### Computed band gaps of crystals of space group Cm

The following 10 crystals of space group Cm were calculated with PBE in CP2K 2026.2, and the table reports their band gaps. Before these calculations, all structures were relaxed with PBEsol. Unlike the other columns, the mean atomic mass is obtained from the formula rather than from the calculations.

| crystal | band gap (eV) | mean atomic mass (u) |
|---|---|---|
| LaY3O6 | 4.1 | 50 |
| Al5Ga3N8 | 3.4 | 29 |
| AlGa4InP6 | 1.3 | 51 |
| K4AgAuP2 | 1.0 | 65 |
| MnCdTeSe | 0.6 | 93 |
| InGe2Sb3Te4Se4 | 0.0 | 104 |
| Ta3Nb3AsP5 | 0.0 | 88 |
| WSiGe | 0.0 | 95 |
| Pb2Bi2Te5 | 0.0 | 163 |
| Hf2Ti2NbN5 | 0.0 | 62 |

The band gaps and mean atomic masses broadly run against each other: where the band gap is larger, the mean atomic mass is mostly lower. A case that does not fit is the comparison of MnCdTeSe (band gap 0.6 eV, mean atomic mass 93 u) with Hf2Ti2NbN5 (band gap 0.0 eV, mean atomic mass 62 u), where the larger band gap is accompanied by a higher mean atomic mass.